Calculated values of maximum shift of a host atom and outward shift of the neighbours are reported here for 7 point defects in crystals that contain strontium. All calculations used PET-OMat-S as implemented in UPET.

```
crystal     crystal structure                               defect  max. shift of a host atom (Å)  mean outward shift of neighbours (Å)
SrHfNi2Sb2                R3m  Sb-on-Hf antisite, cell of 24 atoms                            0.1                                 −0.01
Sr4Se3S                 Pm-3m   S-on-Se antisite, cell of 32 atoms                            0.0                                 −0.05
Ba3SrS4                 Pm-3m         Sr vacancy, cell of 31 atoms                            0.3                                  0.25
SrTaO3       cubic perovskite         Ta vacancy, cell of 39 atoms                            0.3                                  0.10
SrCa                   P4/mmm         Ca vacancy, cell of 31 atoms                            0.1                                  0.00
SrSe                rock salt         Sr vacancy, cell of 31 atoms                            0.1                                  0.11
SrCaTi2O6               I-42m         Ti vacancy, cell of 39 atoms                            0.3                                  0.09
```

- The data show a tendency for maximum shift of a host atom to increase with outward shift of the neighbours: entries with a larger outward shift of the neighbours mostly have a larger maximum shift of a host atom.
- Compared with the Ti vacancy in SrCaTi2O6, the Sr vacancy in SrSe has a larger outward shift of the neighbours (0.11 Å against 0.09 Å) but a smaller maximum shift of a host atom (0.1 Å against 0.3 Å), contrary to the tendency.
- The outward shift of the neighbours ranges from −0.05 Å for the S-on-Se antisite in Sr4Se3S to 0.25 Å for the Sr vacancy in Ba3SrS4.